Data set: band gaps of crystals of space group R3m

The data set covers 7 crystals of space group R3m. Their band gaps are computed values, from HSE06@PBE calculations run in GPAW. The calculations use structures previously relaxed with a different method, LDA. Please note that the mean atomic mass is fixed by the formula alone and is not one of the calculated quantities.

| crystal | mean atomic mass (u) | band gap (eV) |
|---|---|---|
| Al2O3 | 20.39 | 6.162 |
| Al4Cd2Se7S | 65.54 | 2.527 |
| Si4GePbN8 | 36.02 | 2.223 |
| CdPbS2 | 95.93 | 1.685 |
| HgPbS2 | 117.98 | 1.474 |
| InAlSb2 | 96.33 | 1.263 |
| ZnPbS2 | 84.17 | 1.133 |

Sorting the table by mean atomic mass shows that the band gap is mostly smaller where the mean atomic mass is higher, though not in every case. The trend does not hold for HgPbS2 and ZnPbS2. Although HgPbS2 has the higher mean atomic mass of the two (117.98 u versus 84.17 u), its band gap of 1.474 eV is larger than that of ZnPbS2 (1.133 eV). For ZnPbS2 1.133 eV, CdPbS2 1.685 eV, HgPbS2 1.474 eV, the band gap changes irregularly as the changing element moves down its group.